Recorded below are the mean nearest-neighbour distance, band gap and ionisation energy of 15 films that contain phosphorus. Every value was calculated with PBEsol using Quantum ESPRESSO.

| crystal | crystal structure | film | mean nearest-neighbour distance (Å) | band gap (eV) | ionisation energy (eV) |
|---|---|---|---|---|---|
| AlPO4(110) | C222_1 | 5.1 Å | 1.58 | 5.72 | 8.456 |
| GaPN2O(010) | Cm | 8.8 Å | 1.64 | 2.82 | 7.179 |
| Al3In2As3P2(11-20) | R3m | 4.1 Å | 2.39 | 1.83 | 5.577 |
| AlP(11-20) | wurtzite | 9.6 Å | 2.33 | 1.80 | 5.805 |
| Ga3In2P5(11-20) | R3m | 4.0 Å | 2.35 | 1.76 | 5.534 |
| LiMnPO4(100) | I-4 | 12.1 Å | 1.66 | 1.65 | 5.497 |
| AgPS3(010) | C2/m | 13.5 Å | 2.13 | 1.39 | 5.433 |
| CdSiP2(11-20) | R3m | 3.9 Å | 2.25 | 1.34 | 5.691 |
| In5Sb3P2(100) | Imm2 | 4.4 Å | 2.58 | 1.33 | 5.012 |
| InBP2(11-20) | R3m | 3.6 Å | 2.04 | 1.17 | 5.404 |
| CaCuP(11-20) | P6_3/mmc | 4.0 Å | 2.39 | 0.93 | 3.839 |
| GaP(110) | – | 10 Å, P at the surface | 2.34 | 0.86 | 5.321 |
| CaCd2P2(11-20) | P-3m1 | 6.4 Å | 2.64 | 0.44 | 4.491 |
| B3AsP2(110) | – | 10 Å, As at the surface | 1.93 | 0.39 | 5.214 |
| Ga5As4P(11-20) | R3m | 6.0 Å | 2.41 | 0.18 | 5.078 |

Sorting the table by ionisation energy shows the band gap increasing for the most part. GaP(110) and In5Sb3P2(100) do not fit the pattern. With 5.321 eV, GaP(110) has a higher ionisation energy than In5Sb3P2(100) with 5.012 eV, yet the band gap of GaP(110) (0.86 eV) is smaller than that of In5Sb3P2(100) (1.33 eV). The same holds for B3AsP2(110) relative to CaCuP(11-20). Its ionisation energy is higher (5.214 eV against 3.839 eV), while its band gap is smaller (0.39 eV against 0.93 eV). Averaged over the 3 crystals that contain oxygen, the band gap is 3.40 eV, against 1.12 eV for the others.